# Calculated maximum atomic spin moment, volume per atom and density: crystals of three elements

Calculated maximum atomic spin moment, volume per atom and density of 17 crystals of three elements are given below. Method: HISS. Program: unnamed code.

| crystal | max. spin moment of an atom (μB) | volume per atom (Å³) | density (g/cm³) |
|---|---|---|---|
| NbVO4 (Pmn2_1) | 1.622 | 12.25 | 4.7 |
| SrCo2O3 (Cmmm) | 0.927 | 12.94 | 5.4 |
| ZrVO4 (Pc) | 0.834 | 10.52 | 5.4 |
| SrCuO2 (Cmcm) | 0.767 | 13.72 | 5.5 |
| BaCo2O3 (Cmmm) | 0.928 | 14.55 | 5.8 |
| VSnO4 (Cmmm) | 0.870 | 10.63 | 6.1 |
| TiAlCu2 (P4/mmm) | 0.895 | 13.76 | 6.1 |
| VSnO2 (R-3m) | 1.702 | 13.45 | 6.2 |
| MnAlCu2 (Heusler) | 4.414 | 13.71 | 6.3 |
| GdScO3 (Pnma) | 6.927 | 12.42 | 6.7 |
| V2WO6 (P4_2/mnm) | 1.669 | 10.52 | 6.7 |
| TiAlAg2 (P4/mmm) | 1.223 | 16.91 | 7.1 |
| GdGaO3 (C2/m) | 6.912 | 12.71 | 7.2 |
| VPbO2 (R-3m) | 1.714 | 14.29 | 8.4 |
| MnRu5Sn6 (C2/m) | 4.243 | 19.48 | 9.0 |
| FeRu5Sn6 (C2/m) | 3.199 | 19.23 | 9.2 |
| CoRu5Sn6 (C2/m) | 1.920 | 19.15 | 9.2 |

Crystals with a larger maximum atomic spin moment mostly have a higher density as well. Compare NbVO4 and VSnO4: maximum atomic spin moment 1.622 μB against 0.870 μB, density 4.7 g/cm³ against 6.1 g/cm³. Here the larger maximum atomic spin moment comes with a density that is lower. The maximum atomic spin moment of VSnO2 (1.702 μB) is close to that of VPbO2 (1.714 μB). Their densities differ clearly: 6.2 g/cm³ against 8.4 g/cm³. The maximum atomic spin moment of GdScO3, 6.927 μB, is the largest in the table. That of SrCuO2, 0.767 μB, is the smallest.